# Elastic constant C44 and density for crystals that contain selenium, as calculated

The table below lists the elastic constant C44 and density of 12 crystals that contain selenium, all calculated with MACE-MPA-0+D3(BJ) in MACE 0.3.16.

| crystal | C44 (GPa) | density (g/cm³) |
|---|---|---|
| MgSe (zinc blende) | 26 | 3.29 |
| MgZnSe2 (R3m) | 17 | 4.21 |
| MnBi2Te2Se2 (R-3m) | 25 | 7.54 |
| ZrSn3Se8 (P-3m1) | 8 | 5.86 |
| Hf2Se3S (P3m1) | 11 | 7.42 |
| TiSn2Se3S3 (P3m1) | 10 | 5.07 |
| KGdTeSe (R3m) | 22 | 5.27 |
| ZrHf4Se10 (P-3m1) | 13 | 7.35 |
| Zn3Hg3Te5Se (P3m1) | 13 | 6.79 |
| NaAlSe2 (I-42d) | 18 | 3.48 |
| CdSe (zinc blende) | 18 | 5.49 |
| Al2TeSe (R3m) | 12 | 3.97 |

The density and the elastic constant C44 do not appear to be related in any clear way here. MnBi2Te2Se2 and Hf2Se3S have nearly the same density, 7.54 g/cm³ and 7.42 g/cm³, but clearly different elastic constants C44: 25 GPa and 11 GPa. Of all the crystals in the table, MgSe has the highest elastic constant C44, 26 GPa, and ZrSn3Se8 the lowest, 8 GPa.